# Data for crystals with the spinel structure: lattice parameter a and Young's modulus

For 9 crystals with the spinel structure, the lattice parameter a and Young's modulus were calculated with PBE, using VASP 6.6.1. The values are given in the table below.

| crystal | a (Å) | Young's modulus (GPa) |
|---|---|---|
| In2CdSe4 | 11.575 | 44.25 |
| Lu2HgS4 | 11.146 | 62.87 |
| Lu2CdS4 | 11.113 | 65.96 |
| Al2CdSe4 | 10.964 | 68.45 |
| Cr2CdSe4 | 10.867 | 66.97 |
| Lu2ZnS4 | 10.839 | 83.56 |
| ZnAl2Se4 | 10.694 | 88.02 |
| Cd2SnO4 | 9.330 | 97.06 |
| MgGa2O4 | 8.457 | 196.48 |

Of the crystals listed, MgGa2O4 has the highest Young's modulus, at 196.48 GPa, and In2CdSe4 the lowest, at 44.25 GPa. Crystals with a higher Young's modulus mostly have a smaller lattice parameter a. An exception is found in Al2CdSe4 and Cr2CdSe4: Al2CdSe4 has the higher Young's modulus of the two (68.45 GPa against 66.97 GPa), yet its lattice parameter a is larger than that of Cr2CdSe4 (10.964 Å against 10.867 Å). Along Lu2ZnS4 83.56 GPa, Lu2CdS4 65.96 GPa, Lu2HgS4 62.87 GPa, where only one element moves down its group, each step is accompanied by a fall in the Young's modulus.